We calculate the mean nearest-neighbour distance and density of 15 crystals of space group P-4m2 with PET-OMat-S in UPET, and the table below gives the results. The formula alone gives the mean atomic mass, so this column is not a calculated result.

```
crystal	mean atomic mass (u)	mean nearest-neighbour distance (Å)	density (g/cm³)
Al6AsP5	32.6	2.396	2.54
ZnCdO2	52.4	2.069	5.99
Cs2Cd2I3Cl3	97.8	3.038	4.33
Nb5CrGa2	82.0	2.617	8.16
AlGa2InP4	50.6	2.413	3.79
Ti2FeNiSn2	74.6	2.580	6.96
AlFeNi3Pd3	72.3	2.602	9.24
Ce2FeRuSi2	82.2	2.592	7.14
TiAl2GaAs4	58.9	2.491	4.07
AlIn3P4	61.9	2.509	4.13
HfTiS4	59.1	2.459	5.02
ScTaO4	48.3	2.023	7.42
Co3Ni3Cu2	60.0	2.490	9.00
HfGe2Sn	110.6	2.672	6.18
Ga2BiAs	105.8	2.603	6.15
```

As a tendency, the table pairs a higher mean atomic mass with a larger mean nearest-neighbour distance. ZnCdO2 and Al6AsP5 go against this tendency. The mean atomic mass of ZnCdO2 is higher (52.4 u against 32.6 u), yet its mean nearest-neighbour distance is smaller (2.069 Å against 2.396 Å). The mean nearest-neighbour distance ranges from 2.023 Å for ScTaO4 to 3.038 Å for Cs2Cd2I3Cl3.